# Crystals that contain iridium: density of states near the Fermi level, formation energy and density

The table lists 8 crystals that contain iridium together with their density of states near the Fermi level, formation energy and density, as calculated with PBEsol in VASP 6.6.1.

| crystal | structure | DOS within 0.2 eV of the Fermi level (states/eV per atom) | formation energy (eV/atom) | density (g/cm³) |
|---|---|---|---|---|
| Al3NiCuIr | P4mm | 0.233 | −0.621 | 8.6 |
| Hf2TiIrSi4 | Pm | 0.455 | −0.659 | 9.6 |
| Al2CoIr | Pmma | 0.426 | −0.590 | 9.9 |
| Co2NiIrGe4 | P4/mmm | 0.713 | −0.089 | 10.8 |
| PtIrO4 | Cmmm | 0.661 | −0.716 | 11.6 |
| InCuAgIr | Pmmm | 0.275 | 0.045 | 12.9 |
| NiIr2Ru | P3m1 | 1.199 | 0.069 | 17.2 |
| HfTiIr4 | F-43m | 1.047 | −0.522 | 17.3 |

Where the density of states near the Fermi level is higher, the density is usually higher too. A case that breaks the pattern is Hf2TiIrSi4 next to InCuAgIr. Its density of states near the Fermi level is higher, 0.455 states/eV per atom compared with 0.275 states/eV per atom, and still its density is lower, 9.6 g/cm³ compared with 12.9 g/cm³. HfTiIr4 comes out on top for density with 17.3 g/cm³, while Al3NiCuIr sits at the bottom with 8.6 g/cm³.